## Defect formation energy and maximum shift of a host atom for point defects in crystals that contain antimony

For 10 point defects in crystals that contain antimony, the table shows defect formation energy and maximum shift of a host atom. These are results of PBEsol calculations run in VASP.

| crystal | crystal structure | defect | defect formation energy (eV) | max. shift of a host atom (Å) |
|---|---|---|---|---|
| Al2Ga3Sb3As2 | Imm2 | Ga-on-Al antisite, cell of 30 atoms | 0.035 | 0.02 |
| NiCuSb2 | P-3m1 | Cu-on-Ni antisite, cell of 36 atoms | 0.775 | 0.06 |
| GaIn3SbP3 | Pm | In interstitial, cell of 33 atoms | 2.287 | 2.57 |
| Li2Sb2Se3S | Cm | Li-on-S antisite, cell of 32 atoms | 1.127 | 1.19 |
| InBSbN | R3m | N vacancy, cell of 27 atoms | 1.316 | 0.73 |
| TiCoSb | half-Heusler | H interstitial, cell of 25 atoms | 1.059 | 0.11 |
| B2SbAs | R3m | B vacancy (next to 3 As and 1 Sb), cell of 27 atoms | 1.477 | 0.25 |
| KCdSb | P4/nmm | Cd vacancy, cell of 23 atoms | 1.251 | 0.12 |
| Al3Tl3SbAs2P3 | P31m | As-on-Tl antisite (next to 1 As and 3 P), cell of 36 atoms | 0.631 | 0.13 |
| Al3Ga2Sb4P | R3m | Sb-on-Al antisite (next to 3 P and 1 Sb), cell of 30 atoms | 1.089 | 0.32 |

- The In interstitial in GaIn3SbP3 has the largest maximum shift of a host atom in the table, at 2.57 Å, and the Ga-on-Al antisite in Al2Ga3Sb3As2 the smallest, at 0.02 Å.
- On the whole, the defect formation energy is higher where the maximum shift of a host atom is larger.
- The Li-on-S antisite in Li2Sb2Se3S goes against this. Its maximum shift of a host atom is larger than that of the B vacancy in B2SbAs (1.19 Å against 0.25 Å), yet its defect formation energy is lower (1.127 eV against 1.477 eV).

Each defect is neutral, and its energy assumes that atoms come from or go to the pure elements.